This table collects PBE results for the mean nearest-neighbour distance, density of states near the Fermi level, work function and net spin moment per atom of 10 films that contain niobium. I performed the calculations with the unnamed plane-wave code.

```
crystal            crystal structure                     film  mean nearest-neighbour distance (Å)  DOS within 0.2 eV of the Fermi level (states/eV per atom)  work function (eV)  net moment per atom (μB)
TiTa3NbC5(100)                     –   9 Å, Ti at the surface                                 2.10                                                       0.37               3.978                     0.055
TiNbO4(100)                  P-42_1m                    4.8 Å                                 1.88                                                       0.52               4.352                     0.099
Nb2Ni5Mo3Si5(110)                  –  10 Å, Nb at the surface                                 2.38                                                       0.91               4.402                     0.136
NbCrP(001)                      Pnma                    3.7 Å                                 2.40                                                       0.96               4.122                     0.220
NbMnSi2Ge2(100)                    –   8 Å, Si at the surface                                 2.55                                                       0.65               4.541                     0.292
NbMnGe4(100)                    C2/m                   12.6 Å                                 2.64                                                       0.57               4.476                     0.330
NbMnGe2Sn2(100)                    –   8 Å, Sn at the surface                                 2.68                                                       0.67               4.400                     0.344
NbMnGe2Pb2(100)                    –   8 Å, Pb at the surface                                 2.75                                                       0.84               4.226                     0.365
Nb3Co8(100)                     C2/m                   12.0 Å                                 2.49                                                       1.23               4.270                     0.505
NbFe6Ge6(10-11)               P6/mmm                   11.5 Å                                 2.48                                                       0.91               4.527                     0.959
```

Of all entries, NbFe6Ge6(10-11) has the largest net spin moment per atom (0.959 μB) and TiTa3NbC5(100) the smallest (0.055 μB). I observe a tendency for the net spin moment per atom to increase along with the mean nearest-neighbour distance, with some exceptions. An exception is found for NbMnGe4(100) and NbFe6Ge6(10-11): the mean nearest-neighbour distance of NbMnGe4(100) is larger (2.64 Å against 2.48 Å), yet its net spin moment per atom is smaller (0.330 μB against 0.959 μB). I find another exception in NbMnGe2Sn2(100) and Nb3Co8(100). With 2.68 Å against 2.49 Å, NbMnGe2Sn2(100) has the larger mean nearest-neighbour distance, but its net spin moment per atom is smaller than that of Nb3Co8(100), at 0.344 μB compared with 0.505 μB.